# Computed density and volume per atom for crystals of two elements

Here are 14 crystals of two elements. We calculated their density and volume per atom with PBEsol+D3(BJ), using GPAW 26.7.0. Don't count the mean atomic mass as a result. It comes from the formula alone.

| crystal | structure | density (g/cm³) | mean atomic mass (u) | volume per atom (Å³) |
|---|---|---|---|---|
| MnPt3 | Cu3Au type | 18.8 | 160.0 | 14.1 |
| PtSn2 | fluorite | 11.1 | 144.2 | 21.7 |
| PbS | rock salt | 8.1 | 119.6 | 24.7 |
| PtSe2 | CdI2 type | 10.4 | 117.7 | 18.8 |
| BiO | R3m | 9.2 | 112.5 | 20.3 |
| SbAs | R3m | 6.9 | 98.3 | 23.7 |
| PtS2 | CdI2 type | 8.9 | 86.4 | 16.1 |
| HfO2 | fluorite | 11.0 | 70.2 | 10.6 |
| ZrS2 | CdI2 type | 4.2 | 51.8 | 20.4 |
| CuO | Cccm | 6.3 | 39.8 | 10.6 |
| CuO | P4/mmm | 6.2 | 39.8 | 10.7 |
| Al2Cu | antifluorite | 4.3 | 39.2 | 15.2 |
| TiO | WC type | 5.8 | 31.9 | 9.2 |
| LiH | rock salt | 0.9 | 4.0 | 7.3 |

Now compare the mean atomic mass with the volume per atom. A higher mean atomic mass mostly comes with a larger volume per atom. Here's an exception. The mean atomic mass of MnPt3, 160.0 u, is higher than the 98.3 u of SbAs. Even so, the volume per atom of MnPt3 is smaller: 14.1 Å³, where SbAs has 23.7 Å³. The volume per atom runs from 7.3 Å³ for LiH up to 24.7 Å³ for PbS. Split the table. The 5 crystals that contain oxygen have a mean volume per atom of 12.3 Å³. The others have 18.0 Å³.